All values in the table come from PBEsol calculations in GPAW, and they cover the work function, mean nearest-neighbour distance, surface energy and density of states near the Fermi level of 8 films that contain gold.

| crystal | crystal structure | film | work function (eV) | mean nearest-neighbour distance (Å) | surface energy (J/m²) | DOS within 0.2 eV of the Fermi level (states/eV per atom) |
|---|---|---|---|---|---|---|
| AuS(10-10) | wurtzite | 6.6 Å | 5.763 | 2.3535 | 0.2 | 0.85 |
| ScAuGe(10-10) | P6_3mc | 11.2 Å | 4.844 | 2.6575 | 1.7 | 0.51 |
| AlAuTe2(11-20) | R3m | 6.7 Å | 4.811 | 2.6069 | 0.2 | 0.28 |
| MnAlAu2(110) | Heusler | 8.9 Å | 4.727 | 2.7103 | 1.2 | 0.45 |
| CuAu3Sn4(100) | C2/m | 10.8 Å | 4.606 | 2.6451 | 1.0 | 0.48 |
| CdAu(11-20) | WC type | 7.6 Å | 4.463 | 2.8190 | 0.9 | 0.45 |
| MgAu(110) | CsCl type | 16.1 Å | 4.153 | 2.8051 | 1.0 | 0.32 |
| Li3Au(110) | Fm-3m | 8.8 Å | 3.200 | 2.6779 | 0.7 | 0.39 |

Crystals with a larger work function mostly have a smaller mean nearest-neighbour distance, though not in every case. CdAu(11-20) and Li3Au(110) go the other way. The work function is 4.463 eV for CdAu(11-20) and 3.200 eV for Li3Au(110), so larger for CdAu(11-20), but the mean nearest-neighbour distance of CdAu(11-20) is larger, 2.8190 Å against 2.6779 Å. Looking at work function, AuS(10-10) comes out highest at 5.763 eV and Li3Au(110) lowest at 3.200 eV.